## Results for crystals of space group R3: formation energy, maximum atomic spin moment and lattice parameter a

For 13 crystals of space group R3, the formation energy, maximum atomic spin moment and lattice parameter a were calculated with r2SCAN+rVV10 using the unnamed plane-wave code. The results are collected in the following table.

\begin{tabular}{lrrr}
\hline
crystal & formation energy (eV/atom) & max. spin moment of an atom (μB) & a (Å) \\
\hline
TiGaCl6 & -1.674 & 0.8 & 6.137 \\
TiFeCl6 & -1.607 & 3.7 & 6.040 \\
ScFeBi2O6 & -2.055 & 3.9 & 5.652 \\
ScFe2BiO6 & -2.078 & 3.9 & 5.387 \\
TiCoCl6 & -1.581 & 2.6 & 6.042 \\
ScTi2BiO6 & -2.843 & 0.7 & 5.456 \\
NiIClO8 & -0.248 & 1.7 & 4.927 \\
ScRu2BiO6 & -1.698 & 0.6 & 5.453 \\
Cr2SiGeS6 & -0.828 & 2.8 & 5.973 \\
Cr2SiGeSe6 & -0.623 & 3.0 & 6.285 \\
LaScFeBiO6 & -2.692 & 3.9 & 5.669 \\
Cr2SiGeTe6 & -0.312 & 3.2 & 6.841 \\
Cu4SiGeSn2O12 & -1.472 & 0.7 & 5.051 \\
\hline
\end{tabular}

No clear relation between the lattice parameter a and the maximum atomic spin moment can be seen in this table. The sequence Cr2SiGeS6 5.973 Å, Cr2SiGeSe6 6.285 Å, Cr2SiGeTe6 6.841 Å replaces one element by the next heavier member of its group, and the lattice parameter a increases at every step.